Table of effective hole mass and formation energy for crystals that contain bromine

For 9 crystals that contain bromine, the table reports the effective hole mass and formation energy as calculated with PBE+D3(BJ) in GPAW. The mean atomic mass listed here derives from the formula and needs no calculation.

| crystal | structure | mean atomic mass (u) | hole mass (mₑ) | formation energy (eV/atom) |
|---|---|---|---|---|
| Ti3Br4Cl2F6 | C2/m | 43.21 | 1.509 | −2.3595 |
| TiPbBr6 | R3 | 91.81 | 1.321 | −1.2918 |
| Bi2IBr | Cm | 156.19 | 0.514 | −0.5606 |
| Bi2I3Br3 | Cm | 129.80 | 0.835 | −0.8846 |
| K2SrH2Br2 | P4/mmm | 46.81 | 1.195 | −1.2229 |
| Cd2BrCl3 | Fmm2 | 68.51 | 1.196 | −1.0981 |
| Cd2Br3Cl | Fmm2 | 83.33 | 0.950 | −1.0412 |
| AuBr | P4_2/ncm | 138.44 | 0.954 | −0.1746 |
| NbBiBr8 | C2/m | 94.11 | 0.513 | −0.9719 |

The formation energy and the mean atomic mass mostly rise together: a higher formation energy usually comes with a higher mean atomic mass. Compared with TiPbBr6, Cd2BrCl3 has a higher formation energy (−1.0981 eV/atom against −1.2918 eV/atom) and still a mean atomic mass that is lower (68.51 u against 91.81 u). The formation energy ranges from −2.3595 eV/atom for Ti3Br4Cl2F6 to −0.1746 eV/atom for AuBr.